### Band gap, formation energy and mean nearest-neighbour distance for crystals that contain scandium

The following band gap, formation energy and mean nearest-neighbour distance of 6 crystals that contain scandium come from calculations I ran in VASP with PBEsol. As is usual with PBEsol, the calculated band gaps are likely smaller than the measured ones.

| crystal | structure | band gap (eV) | formation energy (eV/atom) | mean nearest-neighbour distance (Å) |
|---|---|---|---|---|
| Sc2S3 | C2/m | 0.7 | -1.9691 | 2.54 |
| Sc4AlGaIn2N8 | Fmm2 | 1.4 | -1.1142 | 2.17 |
| ScIn3N4 | Pm-3m | 0.2 | -0.3664 | 2.31 |
| Lu3ScOs8 | P3m1 | 0.0 | -0.3479 | 2.71 |
| ScZn2Ni | Heusler | 0.0 | -0.3291 | 2.64 |
| ScTaCdAs | Pmmn | 0.0 | -0.1926 | 2.60 |

Crystals with a larger mean nearest-neighbour distance mostly have a smaller band gap. The tendency does not hold for Sc2S3 and ScIn3N4. Although Sc2S3 has the larger mean nearest-neighbour distance, 2.54 Å compared with 2.31 Å, its band gap of 0.7 eV is larger than the 0.2 eV of ScIn3N4.